# Maximum zone-centre phonon frequency without LO shift and mean nearest-neighbour distance calculated for crystals that contain antimony

Below are the calculated maximum zone-centre phonon frequency without LO shift and mean nearest-neighbour distance of 14 crystals that contain antimony. All values come from PET-OMat-S calculations in UPET.

```
crystal              max. phonon at Γ, no LO shift (cm⁻¹)  mean nearest-neighbour distance (Å)
In5Cu3Sn3Sb (Amm2)                                  162.7                               2.7656
LaTi2SbO6 (R3)                                      560.0                               2.0711
Ca3Ag3Sb2P (P-6)                                    218.0                               2.8733
SrPtSb (P-6m2)                                      175.7                               2.9196
Ta3SbO10 (P4mm)                                    1003.7                               1.9172
Sr2AgAuSb2 (P-6m2)                                  153.1                               3.0127
Al6SbAs5 (P3m1)                                     372.5                               2.4952
GaSb2AsP2 (Imm2)                                    305.6                               2.5758
Ga2Pt3Sb2 (C2/m)                                    192.9                               2.5872
Ga5BiSb4 (Cm)                                       209.6                               2.6984
InCu4Sn2Sb (I4/mmm)                                 164.2                               2.7051
GaSb2AsP2 (P3m1)                                    334.3                               2.5383
Y3Sc3FeSb2 (Amm2)                                   223.3                               2.8932
NaSb (P4/mmm)                                       172.4                               3.3062
```

The maximum zone-centre phonon frequency without LO shift ranges from 153.1 cm⁻¹ for Sr2AgAuSb2 to 1003.7 cm⁻¹ for Ta3SbO10. In general, the maximum zone-centre phonon frequency without LO shift is lower where the mean nearest-neighbour distance is larger. SrPtSb does not follow this tendency: its mean nearest-neighbour distance is larger than that of In5Cu3Sn3Sb (2.9196 Å compared with 2.7656 Å), yet its maximum zone-centre phonon frequency without LO shift is higher (175.7 cm⁻¹ compared with 162.7 cm⁻¹). Ga2Pt3Sb2 and Y3Sc3FeSb2 form another exception. Although Y3Sc3FeSb2 has the larger mean nearest-neighbour distance of the two, at 2.8932 Å compared with 2.5872 Å, its maximum zone-centre phonon frequency without LO shift of 223.3 cm⁻¹ is higher than the 192.9 cm⁻¹ of Ga2Pt3Sb2.